For 10 crystals that contain phosphorus, the table gives the band gap and density. The calculations used r2SCAN as implemented in the unnamed plane-wave code.

| crystal | structure | band gap (eV) | density (g/cm³) |
|---|---|---|---|
| InBP2 | P-3m1 | 0.0 | 4.514 |
| MgVPO6 | Cm | 2.5 | 3.174 |
| LiZnPS4 | I-4 | 3.1 | 2.572 |
| Al4As2PN | R3m | 0.2 | 3.317 |
| FeP2 | Pnnm | 0.7 | 5.186 |
| RbPH2O4 | I-42d | 6.2 | 2.913 |
| Sr4Ga2PN | Amm2 | 0.0 | 3.885 |
| WP | Pnma | 0.0 | 12.266 |
| NbPS | Immm | 0.0 | 5.280 |
| Ba3P4 | Fdd2 | 0.7 | 4.183 |

Where the density is higher, the band gap is usually smaller. The tendency does not hold for FeP2 and Sr4Ga2PN. Although the density of FeP2 is higher (5.186 g/cm³ against 3.885 g/cm³), its band gap is larger (0.7 eV against 0.0 eV). The highest density in the table is that of WP, 12.266 g/cm³. The lowest is that of LiZnPS4, 2.572 g/cm³.